Calculations with r2SCAN+rVV10 in VASP supply the gap between filled and empty levels and maximum atomic spin moment of 7 point defects in crystals that contain boron, and these values make up the table below. All structures entered the calculations in the form obtained from an earlier relaxation with r2SCAN.

```
crystal   crystal structure                                     defect  gap between filled and empty levels (eV)  max. spin moment of an atom (μB)
BN                 wurtzite                B vacancy, cell of 47 atoms                                       1.1                               0.5
BPO4                    I-4          B-on-P antisite, cell of 30 atoms                                       1.5                               0.4
B2PN                    R3m                P vacancy, cell of 27 atoms                                       1.0                               0.4
ZrBN2Cl               I-4m2                  O-doped, cell of 25 atoms                                       0.0                               0.3
Al2InBP4                 Cm  P vacancy (site 3 of 4), cell of 31 atoms                                       0.0                               0.2
AlGaB2N4               Amm2  N vacancy (next to 2 B), cell of 31 atoms                                       0.8                               0.2
B2AsP                 P-4m2               As vacancy, cell of 31 atoms                                       0.0                               0.1
```

On the whole, crystals with a larger maximum atomic spin moment also have a larger gap between filled and empty levels. Consider, as a counterexample, O-doped ZrBN2Cl and the N vacancy in AlGaB2N4. The maximum atomic spin moment is 0.3 μB for O-doped ZrBN2Cl and 0.2 μB for the N vacancy in AlGaB2N4, whereas the gap between filled and empty levels is 0.0 eV and 0.8 eV, so the gap between filled and empty levels of O-doped ZrBN2Cl is smaller despite its larger maximum atomic spin moment.